### Crystals of space group R3 that contain arsenic: minimum direct gaps

This brief covers 10 crystals of space group R3 that contain arsenic. Their minimum direct gaps, as listed in the table, were calculated with HSE06@PBE in GPAW. All calculations start from geometries previously relaxed with PBEsol. The mean atomic mass column follows from the formulas and is not an outcome of the calculations.

\begin{tabular}{lrr}
\hline
crystal & minimum direct gap (eV) & mean atomic mass (u) \\
\hline
Ga5InAs6 & 0.927 & 76.08 \\
AlGa4InAs6 & 1.066 & 72.52 \\
Ga5InAs4P2 & 1.205 & 68.76 \\
Ag6AsPS6 & 2.433 & 67.53 \\
Ga7As3P4 & 2.123 & 59.77 \\
CsHgAs3O6 & 3.069 & 59.48 \\
In3AsO6 & 3.222 & 51.54 \\
KHgAs3O6 & 3.001 & 50.95 \\
NaHgAs3O6 & 3.062 & 49.49 \\
LiHgAs3O6 & 3.463 & 48.03 \\
\hline
\end{tabular}

The largest minimum direct gap in the table belongs to LiHgAs3O6 (3.463 eV). The smallest belongs to Ga5InAs6 (0.927 eV). Crystals with a higher mean atomic mass tend to have a smaller minimum direct gap. The tendency does not hold for CsHgAs3O6 and KHgAs3O6. Although CsHgAs3O6 has a higher mean atomic mass (59.48 u, against 50.95 u for KHgAs3O6), its minimum direct gap of 3.069 eV is larger than the 3.001 eV of KHgAs3O6.